**Band gap and electron affinity computed for a set of films with (11-20) faces that contain sulfur**

Below are the band gap and electron affinity of 9 films with (11-20) faces that contain sulfur. They were calculated with SIESTA, using PBE. Before these calculations, the structures had been relaxed with PBEsol.

| crystal | crystal structure | film | band gap (eV) | electron affinity (eV) |
|---|---|---|---|---|
| Cd5TeSeS3(11-20) | R3m | 6.4 Å | 1.83 | 3.66 |
| ZnS(11-20) | P6_3mc | 3.8 Å | 3.61 | 2.66 |
| Pb2SeS(11-20) | R-3m | 4.2 Å | 1.68 | 2.94 |
| Cd4As2S(11-20) | P3m1 | 11.1 Å | 0.61 | 4.26 |
| MgCd3Te2S2(11-20) | R3m | 10.8 Å | 1.51 | 3.88 |
| Mg2Zn2CdS5(11-20) | R3m | 3.9 Å | 2.82 | 3.23 |
| CrAgS2(11-20) | R3m | 6.9 Å | 0.15 | 4.69 |
| Pb5SeS4(11-20) | R-3m | 8.4 Å | 1.24 | 3.25 |
| LuCuS2(11-20) | P3m1 | 7.6 Å | 1.74 | 2.81 |

The calculated electron affinity was largest for CrAgS2(11-20) (4.69 eV) and smallest for ZnS(11-20) (2.66 eV). Crystals with a larger electron affinity mostly had a smaller band gap.

Against this tendency, the band gap of Cd5TeSeS3(11-20) (1.83 eV) was larger than that of Pb2SeS(11-20) (1.68 eV), even though its electron affinity was larger (3.66 eV against 2.94 eV). Mg2Zn2CdS5(11-20) and LuCuS2(11-20) formed a further exception: Mg2Zn2CdS5(11-20) had the larger electron affinity of the two (3.23 eV against 2.81 eV), yet its band gap of 2.82 eV was larger than the 1.74 eV of LuCuS2(11-20). A similar electron affinity did not mean a similar band gap: Mg2Zn2CdS5(11-20) and Pb5SeS4(11-20) had 3.23 eV and 3.25 eV, yet 2.82 eV and 1.24 eV.